Point defects in crystals that contain titanium and their calculated defect formation energy and maximum shift of a host atom

The table below gives the defect formation energy and maximum shift of a host atom of 13 point defects in crystals that contain titanium, as calculated with PET-OMat-S in UPET 0.3.1.

\begin{tabular}{lrrrr}
\hline
crystal & crystal structure & defect & defect formation energy (eV) & max. shift of a host atom (Å) \\
\hline
ZrHf2TiN4 & R3m & Ti-on-Hf antisite (site 2 of 2), cell of 32 atoms & 0.2 & 0.03 \\
TiTaC2 & R-3m & Ti vacancy, cell of 31 atoms & 6.8 & 0.06 \\
TiTaNbC3 & P3m1 & Ta vacancy, cell of 23 atoms & 5.2 & 0.07 \\
TiNbMo2 & C2/m & Ti-on-Mo antisite, cell of 32 atoms & 0.1 & 0.10 \\
Ti4TaNb2Al9 & Pmmm & Al-on-Ti antisite (site 2 of 4), cell of 32 atoms & 0.1 & 0.10 \\
HfTi2N3 & I4/mmm & Hf vacancy, cell of 29 atoms & 3.1 & 0.13 \\
TiCrC2 & R-3m & Cr-on-Ti antisite, cell of 28 atoms & 2.1 & 0.15 \\
TiPd5Si & P4/mmm & Pd interstitial, cell of 29 atoms & 1.5 & 0.16 \\
TiSi3C4 & R3m & C vacancy (site 1 of 4), cell of 31 atoms & 1.6 & 0.17 \\
Ti3MoSi8 & Imm2 & Mo-on-Ti antisite (site 2 of 2), cell of 36 atoms & 1.2 & 0.19 \\
TiZn2O4 & P4\_322 & H interstitial, cell of 29 atoms & 0.8 & 0.29 \\
ZrTi4N5 & R-3m & B interstitial, cell of 41 atoms & 4.6 & 0.45 \\
BaTiTe2H2 & Pmm2 & Te vacancy (10-fold site), +0.75\% biaxial strain in the (100) plane, cell of 23 atoms & 1.3 & 0.91 \\
\hline
\end{tabular}

Comparison of the defect formation energy with the maximum shift of a host atom reveals no consistent tendency in either direction. A mean defect formation energy of 3.9 eV is found for the 4 crystals that contain carbon, and one of 1.4 eV for all other crystals in the table. All defects considered are neutral. Their energies are given for atoms exchanged with the pure elements.